Using HSE06@PBE calculations run in GPAW, the band gap and electron affinity were determined for 15 films that contain zinc. The results are shown below. The crystal structures used here had been relaxed beforehand with PBEsol.

```
crystal              crystal structure                     film  band gap (eV)  electron affinity (eV)
LiZn2AgP2(110)                       –   8 Å, Ag at the surface           1.18                    3.73
ZnSnP2(110)                      I-42d                    7.9 Å           1.32                    4.28
Zn5Cd3Sn2O10(11-20)                  –   8 Å, Sn at the surface           2.18                    3.98
ZnCdTe2(110)                     I-42d                   11.1 Å           2.25                    3.39
Mg3ZnO4(010)                      C2/m                    4.5 Å           2.33                    3.30
MgZn2Te2Se(010)                   Imm2                    8.6 Å           2.34                    3.53
ZnTe(10-10)                          –  11 Å, Te at the surface           2.56                    3.06
ZnCd2SeS2(100)                    Imm2                    6.1 Å           2.79                    3.71
ZnCd2Te2S(11-20)                  P3m1                    4.3 Å           2.92                    3.11
ZnBe2CdTe3Se(010)                   Cm                    8.2 Å           2.94                    3.02
Zn2Cd2S3O(11-20)                     –    8 Å, O at the surface           2.96                    3.80
MgZnSe2(11-20)                       –   8 Å, Se at the surface           3.38                    3.32
Zn2TeSe(11-20)                    P3m1                    4.1 Å           3.61                    2.76
MgZnO2(010)                       Pmmn                    6.4 Å           3.92                    2.63
Ta2ZnO6(001)                        C2                   17.5 Å           5.63                    1.72
```

On the whole, the band gap runs against the electron affinity, with crystals of larger electron affinity mostly showing a smaller band gap. A counterexample is provided by Zn2Cd2S3O(11-20), whose electron affinity of 3.80 eV is larger than the 3.30 eV of Mg3ZnO4(010), while its band gap of 2.96 eV is larger than that of Mg3ZnO4(010), which is 2.33 eV.